Table of minimum direct gap, ionisation energy and electron affinity: films with (110) faces

Calculated with LDA in SIESTA, the minimum direct gap, ionisation energy and electron affinity of 13 films with (110) faces are listed here. The crystal structures were relaxed beforehand with PBEsol.

| crystal | crystal structure | film | minimum direct gap (eV) | ionisation energy (eV) | electron affinity (eV) |
|---|---|---|---|---|---|
| ScNiSb(110) | half-Heusler | 19.2 Å | 0.27 | 3.9 | 3.69 |
| ScInN2(110) | P4/mmm | 9.1 Å | 0.58 | 4.1 | 3.92 |
| Pb2SeS(110) | P4/mmm | 12.0 Å | 0.95 | 4.7 | 3.71 |
| Na2PS3(110) | C2/m | 5.6 Å | 3.13 | 4.8 | 1.97 |
| GaSb(110) | zinc blende | 4.3 Å | 1.36 | 4.9 | 3.92 |
| AgI(110) | rock salt | 8.5 Å | 1.06 | 5.2 | 4.12 |
| ZnGeP2(110) | I-42d | 3.8 Å | 1.32 | 5.7 | 4.47 |
| HfTiSe4(110) | I4_1/amd | 6.2 Å | 0.83 | 6.1 | 5.30 |
| ZrHfO4(110) | I4_1/a | 3.6 Å | 3.67 | 6.4 | 2.78 |
| SiO2(110) | C222_1 | 13.1 Å | 1.47 | 6.7 | 5.23 |
| Si2N2O(110) | Cmc2_1 | 18.8 Å | 3.79 | 7.0 | 3.26 |
| MgV2O6(110) | C2/m | 9.8 Å | 2.46 | 7.6 | 5.20 |
| SiGeO4(110) | C222_1 | 5.0 Å | 4.36 | 8.7 | 4.40 |

Crystals with a larger minimum direct gap mostly have a higher ionisation energy as well. An exception is Na2PS3(110). Its minimum direct gap, 3.13 eV, is larger than that of HfTiSe4(110), 0.83 eV, but its ionisation energy, 4.8 eV, is lower than the 6.1 eV of HfTiSe4(110). SiGeO4(110) has the largest minimum direct gap in the table, 4.36 eV. The smallest belongs to ScNiSb(110), with 0.27 eV.